Calculated density and Fermi velocity of crystals of three elements

This table contains 11 crystals of three elements. Their density and Fermi velocity were computed with PBEsol in VASP.

```
crystal                density (g/cm³)  mean Fermi velocity (×10⁵ m/s)
MnCoPd (I4mm)                     9.75                             2.4
CoNiRu (Imm2)                    10.78                             2.5
LuZrHf2 (P-6m2)                  11.31                             2.8
Nb2SnS (Imm2)                     7.78                             3.4
CoNiTe2 (P-3m1)                   8.98                             3.5
HfTiAg (I4mm)                    10.17                             4.0
HfAgSn (half-Heusler)             9.40                             5.1
AlCuPt2 (P3m1)                   14.25                             6.2
NiCu2Sn (F-43m)                   9.51                             8.6
LiAl2Cu (Heusler)                 3.85                             8.8
CuPbBi2 (P4/mmm)                 11.24                             9.4
```

The density shows no clear dependence on the Fermi velocity among these crystals. The mean Fermi velocity is 8.2 ×10⁵ m/s among the 4 crystals that contain copper and 3.4 ×10⁵ m/s among the others. The Fermi velocity ranges from 2.4 ×10⁵ m/s for MnCoPd to 9.4 ×10⁵ m/s for CuPbBi2.